### Data for crystals of space group P3m1 that contain arsenic: formation energy, density and lattice parameter a

The 10 crystals of space group P3m1 that contain arsenic below are listed with their formation energy, density and lattice parameter a, computed by SevenNet-0 in SevenNet. Mean atomic mass: computed from the formula, independent of the calculations.

| crystal | formation energy (eV/atom) | density (g/cm³) | a (Å) | mean atomic mass (u) |
|---|---|---|---|---|
| Al5GaAs6 | -0.474 | 3.845 | 4.05 | 55 |
| AlInAsP | -0.370 | 4.145 | 4.12 | 62 |
| Al2GaBAs4 | -0.187 | 4.293 | 3.87 | 54 |
| GaInAsP | -0.292 | 4.836 | 4.13 | 73 |
| AlGaIn2As4 | -0.306 | 4.885 | 4.21 | 78 |
| Ga2InAs3 | -0.289 | 5.153 | 4.17 | 80 |
| Ga2SbAs | -0.221 | 5.215 | 4.21 | 84 |
| AlIn2AsN2 | -0.242 | 5.798 | 3.26 | 60 |
| CoNiAsP | -0.420 | 7.113 | 3.47 | 56 |
| Hg2AsBr | -0.094 | 8.044 | 4.26 | 139 |

Hg2AsBr has the largest lattice parameter a in the table, 4.26 Å. The smallest is that of AlIn2AsN2, 3.26 Å. The table shows a broad positive relation between mean atomic mass and lattice parameter a: a higher mean atomic mass usually accompanies a larger lattice parameter a. The trend does not hold for AlIn2AsN2 relative to Al5GaAs6: mean atomic mass 60 u against 55 u, lattice parameter a 3.26 Å against 4.05 Å. The crystal with the higher mean atomic mass thus has the smaller lattice parameter a. Averaged over the 6 crystals that contain gallium, the lattice parameter a is 4.11 Å. The average over the others is 3.78 Å.